Films that contain hafnium: ionisation energy and minimum direct gap

The table below contains 7 films that contain hafnium. For each of them it gives the ionisation energy and minimum direct gap, which were calculated with HSE06 using the unnamed plane-wave code.

| crystal | crystal structure | film | ionisation energy (eV) | minimum direct gap (eV) |
|---|---|---|---|---|
| La2MgHfO6(11-20) | R-3 | 8.6 Å | 6.62 | 5.045 |
| Hf2CN4(10-11) | P-3m1 | 8.5 Å | 6.23 | 4.069 |
| HfCu2Se3(110) | C2/m | 3.7 Å | 6.22 | 2.140 |
| Ba2HfSe4(100) | I4/mmm | 12.8 Å | 4.88 | 1.656 |
| HfO2(110) | P2_1/c | 3.6 Å | 7.53 | 5.549 |
| ScHfTaO6(100) | P4_2nm | 9.6 Å | 8.85 | 5.336 |
| HfGeO4(101) | I4_1/a | 13.2 Å | 7.25 | 5.217 |

The minimum direct gap ranges from 1.656 eV for Ba2HfSe4(100) to 5.549 eV for HfO2(110). In most cases, a crystal whose ionisation energy is higher also has a minimum direct gap that is larger, although there are exceptions. Compare ScHfTaO6(100) with HfO2(110). Although ScHfTaO6(100) has the higher ionisation energy (8.85 eV, against 7.53 eV for HfO2(110)), its minimum direct gap of 5.336 eV is smaller than the 5.549 eV of HfO2(110). The 4 crystals that contain oxygen have a mean minimum direct gap of 5.287 eV, and the others one of 2.622 eV. The ionisation energy hardly separates Hf2CN4(10-11) (6.23 eV) from HfCu2Se3(110) (6.22 eV), whereas the minimum direct gap does: 4.069 eV for Hf2CN4(10-11) and 2.140 eV for HfCu2Se3(110).